Below are 10 films with (001) faces that contain oxygen. For each, band gap and surface energy were computed with PBEsol in VASP.

| crystal | crystal structure | film | band gap (eV) | surface energy (J/m²) |
|---|---|---|---|---|
| HfVO4(001) | P2_1/c | 10.2 Å | 0.0 | 1.13 |
| MnO2(001) | rutile | 7.1 Å | 0.0 | 2.00 |
| Ti2NbWO8(001) | Immm | 10.2 Å | 0.0 | 0.80 |
| TiRuO4(001) | P2_1/c | 9.7 Å | 0.0 | 1.33 |
| SrNiO2(001) | Cmcm | 5.6 Å | 0.0 | 1.11 |
| SrZnO2(001) | Pnma | 11.3 Å | 1.9 | 1.06 |
| NaLaO2(001) | I4_1/amd | 14.2 Å | 2.1 | 0.51 |
| HfTiO4(001) | P2_1 | 5.1 Å | 2.8 | 2.49 |
| Ta2ZnO6(001) | C2 | 11.7 Å | 3.9 | 1.33 |
| RbReO4(001) | I4_1/a | 9.7 Å | 4.3 | 0.14 |

Across these rows, band gap and surface energy vary without a clear pattern.